In this table, 12 point defects in crystals that contain magnesium appear with their distance to the site's neighbours and change in volume per atom. None of the numbers were measured. All were calculated with SevenNet-0+D3(BJ) in SevenNet.

| crystal | crystal structure | defect | mean distance to neighbours (Å) | change in volume (%) |
|---|---|---|---|---|
| MgZnO2 | R-3m | N-doped, −1.5% biaxial strain in the (0001) plane, cell of 52 atoms | 2.0730 | -0.10 |
| Mg2Ge | antifluorite | Ga-doped, cell of 48 atoms | 2.6871 | -0.31 |
| Mg2ZnO3 | Immm | N-doped, cell of 30 atoms | 2.1083 | 0.64 |
| Mg2Hg2Te3Se | Pmm2 | 16.7% Sb | 2.7434 | -0.18 |
| MgZnCl4 | P-4m2 | Li-doped, cell of 24 atoms | 2.3428 | -2.10 |
| Mg5ZnO6 | Cmmm | Na-doped, cell of 48 atoms | 2.2338 | 0.89 |
| MgZn2Cd2O5 | R3m | Cu-doped, cell of 30 atoms | 1.9913 | -2.61 |
| MgCdTe2 | R3m | As-doped, +0.75% biaxial strain in the (0001) plane, cell of 28 atoms | 2.5785 | -0.95 |
| MgS | rock salt | As-doped, cell of 54 atoms | 2.6038 | 0.94 |
| MgZnSiO4 | I2_12_12_1 | Ga-doped, cell of 28 atoms | 1.9198 | 0.79 |
| Mg2OsH6 | Fm-3m | Na-doped, cell of 36 atoms | 2.3441 | 1.34 |
| MgCdS2O8 | Amm2 | 12.5% N | 1.5649 | -0.58 |

No clear connection between change in volume per atom and distance to the site's neighbours can be seen in these data. At the top end of the change in volume per atom range stands Na-doped Mg2OsH6 with 1.34 %. The bottom end is Cu-doped MgZn2Cd2O5 with -2.61 %.